For 6 crystals of space group Pnnm that contain carbon, the band gap and lattice parameter a were calculated with VASP at the r2SCAN level and are given in the table.

| crystal | band gap (eV) | a (Å) |
|---|---|---|
| Co2C | 0.00 | 4.323 |
| W2C | 0.00 | 4.686 |
| SiC | 0.54 | 5.093 |
| MgB2C2 | 1.60 | 4.617 |
| Mg2C3 | 1.97 | 5.259 |
| CN | 4.10 | 3.937 |

A clear trend of the band gap with the lattice parameter a is not found for these crystals. Of all crystals in the table, Mg2C3 has the largest lattice parameter a, at 5.259 Å. CN has the smallest, at 3.937 Å.